**Computed maximum shift of a host atom and outward shift of the neighbours of point defects in crystals that contain strontium**

This record gives calculated maximum shift of a host atom and outward shift of the neighbours for 11 point defects in crystals that contain strontium. The calculations were run in the unnamed plane-wave code with PBE.

```
crystal	crystal structure	defect	max. shift of a host atom (Å)	mean outward shift of neighbours (Å)
SrTiO3	I4/mcm	O vacancy (4-fold site), cell of 39 atoms	0.164	0.1
Sr3Mg3N4	P2/m	Mg vacancy (10-fold site), cell of 29 atoms	0.296	0.3
Sr2CuO3	Immm	Sr vacancy, cell of 29 atoms	0.206	0.2
SrC2	I4/mmm	C vacancy, cell of 47 atoms	0.265	-0.3
Sr2MgWO6	I4/m	W-on-Mg antisite, cell of 40 atoms	0.120	-0.1
Sr3Hg2	P4/mbm	Sr vacancy (6-fold site), cell of 29 atoms	0.293	0.1
Sr2TiSnO6	I4/m	Ti-on-Sr antisite, cell of 30 atoms	1.319	-0.1
SrCaCu10	P6/mmm	Ca-on-Cu antisite (site 1 of 3), cell of 36 atoms	0.194	0.2
BaSrTi2O6	P4mm	O vacancy (site 3 of 4), cell of 29 atoms	0.195	0.1
Sr6GaN5	P6_3/mcm	Sr vacancy, cell of 23 atoms	0.404	0.2
SrCa3Hg2Sn2	P-4m2	Ca-on-Hg antisite, cell of 32 atoms	0.189	0.0
```

Of all entries, the Ti-on-Sr antisite in Sr2TiSnO6 had the largest maximum shift of a host atom (1.319 Å) and the W-on-Mg antisite in Sr2MgWO6 the smallest (0.120 Å). No clear relation between the outward shift of the neighbours and the maximum shift of a host atom was found in this table.